The table lists the distance to the site's neighbours and change in volume per atom of 8 point defects in crystals that contain germanium. The values were calculated with PBE in VASP.

```
crystal     crystal structure                                                                defect  mean distance to neighbours (Å)  change in volume (%)
Si2GeSn3N8                 Pm                                            Al-doped, cell of 28 atoms                           1.9190                 −3.49
Ge5Sn3                   P3m1                                                                 20% P                           2.5065                 −1.72
W2MoSi4Ge2                 C2                                            As-doped, cell of 27 atoms                           2.7201                  1.26
CdGeAs2                  Amm2                                                                25% In                           2.7178                  1.31
Si3Ge                     R3m  In-doped, +1.5% biaxial strain in the (0001) plane, cell of 28 atoms                           2.5963                  1.34
SiGe5N8                    Pm                                                               12.5% O                           1.9143                  3.64
Si13Ge                    R3m                                                              7.69% Sb                           2.6393                  4.60
Si2Ge                      Cm                                                              12.5% Mg                           2.6509                  4.83
```

As-doped W2MoSi4Ge2 has the largest distance to the site's neighbours in the table (2.7201 Å). The smallest belongs to SiGe5N8 with 12.5% O (1.9143 Å). These crystals show no clear trend in the change in volume per atom with the distance to the site's neighbours. With a distance to the site's neighbours of 1.9190 Å, Al-doped Si2GeSn3N8 is close to SiGe5N8 with 12.5% O at 1.9143 Å. Yet the change in volume per atom of Al-doped Si2GeSn3N8 is −3.49 %, against 3.64 % for SiGe5N8 with 12.5% O.